# Calculated density of states near the Fermi level, formation energy and mean nearest-neighbour distance of crystals that contain titanium

The 13 crystals that contain titanium in the following table are characterised by their density of states near the Fermi level, formation energy and mean nearest-neighbour distance, each value being the result of a calculation with vdW-DF3-opt2 in Quantum ESPRESSO.

```
crystal,structure,DOS within 0.2 eV of the Fermi level (states/eV per atom),formation energy (eV/atom),mean nearest-neighbour distance (Å)
TiNb2GeC4,P3m1,0.5,0.09,2.04
TiNb2SiC4,P3m1,0.5,-0.04,2.00
TiNb2WC4,P3m1,0.6,-0.11,2.08
Ti3Ru2W,P4/mmm,0.6,-0.51,2.67
Ti3C2,P-3m1,0.6,-0.83,2.10
Ti3Al2W,P4/mmm,0.7,-0.31,2.73
Ti3TaGe2,I4mm,0.7,-0.54,2.62
Ti3NbGe2,I4mm,0.8,-0.59,2.63
HfTi3Ge2,I4mm,0.9,-0.65,2.67
ZrTi3Ge2,I4mm,1.0,-0.68,2.68
Ti2Al,P6_3/mmc,1.1,-0.32,2.66
Ti3Mo2,R-3m,1.3,-0.12,2.64
Ti2In,P6_3/mmc,1.3,-0.13,2.76
```

The mean nearest-neighbour distances range from 2.00 Å for TiNb2SiC4 up to 2.76 Å for Ti2In. The density of states near the Fermi level and the mean nearest-neighbour distance tend to go together: where the density of states near the Fermi level is higher, the mean nearest-neighbour distance is mostly larger as well. Compare Ti3Mo2 and Ti3Al2W. Although the density of states near the Fermi level of Ti3Mo2 is higher (1.3 states/eV per atom against 0.7 states/eV per atom), its mean nearest-neighbour distance (2.64 Å) is smaller than the 2.73 Å of Ti3Al2W. Calculations of this kind do not show whether all of these crystals can actually be made, and some of them exist only on paper.